## Computed bulk modulus and elastic constant C44 for crystals that contain copper

In this table, 12 crystals that contain copper appear with their bulk modulus and elastic constant C44. None of the numbers were measured. All were calculated with PET-OMat-S in UPET.

```
crystal,structure,bulk modulus (GPa),C44 (GPa)
Cu7Rh,P-6m2,130,9.50
Cu3SbTe4,Pm-3m,65,10.34
MgCd2CuS4,P3m1,56,12.55
CdCuS2,P-4m2,65,19.27
CuAu3Sn4,P-3m1,71,25.06
Al2Cu5Ag,R-3m,125,31.38
Al4CoCu3,P3m1,109,33.86
Cu3Ge,Cu3Au type,114,35.31
HfAlCu,half-Heusler,112,54.55
NbCu,NiAs type,146,59.16
Ni2Cu2Ir,I4/mmm,193,103.76
Co3Ni3Cu2,P-4m2,185,112.47
```

A higher elastic constant C44 usually goes with a higher bulk modulus in this table, with some exceptions. Against this tendency, CuAu3Sn4 has a higher elastic constant C44 than Cu7Rh (25.06 GPa against 9.50 GPa) but a lower bulk modulus (71 GPa against 130 GPa). HfAlCu and Al2Cu5Ag form a further exception. The elastic constant C44 of HfAlCu, 54.55 GPa, is higher than the 31.38 GPa of Al2Cu5Ag, whereas the bulk modulus of HfAlCu, 112 GPa, is lower than the 125 GPa of Al2Cu5Ag. At the top end of the bulk modulus range stands Ni2Cu2Ir with 193 GPa. The bottom end is MgCd2CuS4 with 56 GPa.